A comparison of distance to the site's neighbours and change in volume per atom in point defects in crystals that contain selenium

The 7 point defects in crystals that contain selenium considered here were each calculated with r2SCAN, using VASP 6.6.1, and their distance to the site's neighbours and change in volume per atom are collected in the table.

| crystal | crystal structure | defect | mean distance to neighbours (Å) | change in volume (%) |
|---|---|---|---|---|
| Cd4TeSe2S | Pmm2 | 25% P | 2.5084 | −1.8 |
| Mg2Cd2Te3Se | R3m | Sb-doped, cell of 32 atoms | 2.7842 | −0.1 |
| InCuSe2 | I-42d | Sc-doped, cell of 32 atoms | 2.5903 | −0.2 |
| CsYCdSe3 | Cmcm | 25% Al | 2.3954 | −0.3 |
| Sn2SeS3 | Imm2 | P-doped, cell of 24 atoms | 2.5847 | 1.3 |
| Pb5Te4Se | I4/mmm | 10% Sb | 3.1678 | −0.5 |
| ZnAlAsSe | R3m | Sb-doped, cell of 28 atoms | 2.5790 | 1.6 |

Taken across the table, change in volume per atom and distance to the site's neighbours vary without any evident pattern between them. Of all entries, Pb5Te4Se with 10% Sb has the largest distance to the site's neighbours and CsYCdSe3 with 25% Al the smallest distance to the site's neighbours, at 3.1678 Å and 2.3954 Å respectively. The 3 crystals that contain tellurium have a mean distance to the site's neighbours of 2.8201 Å, compared with 2.5373 Å for the remaining ones.